# Worked example: band gap, density and maximum atomic spin moment for crystals of space group P2_1/c

We consider 8 crystals of space group P2_1/c. For each of them, band gap, density and maximum atomic spin moment were calculated with r2SCAN, using VASP 6.6.1.

```
crystal	band gap (eV)	density (g/cm³)	max. spin moment of an atom (μB)
K2CuF4	2.235	3.2	0.74
Na2CuF4	1.573	3.7	0.76
Li2CuF4	1.810	3.8	0.75
MnSe2O6	2.060	4.1	2.82
TiVO4	0.000	4.4	1.00
VO2	0.000	5.0	1.10
VTeO4	0.837	5.3	1.03
TaFeO4	0.641	7.4	4.16
```

The maximum atomic spin moment ranges from 0.74 μB for K2CuF4 to 4.16 μB for TaFeO4. So TaFeO4 has the largest value, and K2CuF4 has the smallest. The maximum atomic spin moment and the density go roughly hand in hand here. A larger maximum atomic spin moment generally comes with a higher density. An example against the trend is MnSe2O6 compared with VTeO4. With 2.82 μB against 1.03 μB, MnSe2O6 has the larger maximum atomic spin moment. Its density, however, is lower: 4.1 g/cm³ against 5.3 g/cm³. We now average the maximum atomic spin moment over two groups. For the 3 crystals that contain copper, the mean is 0.75 μB. For all others it is 2.02 μB.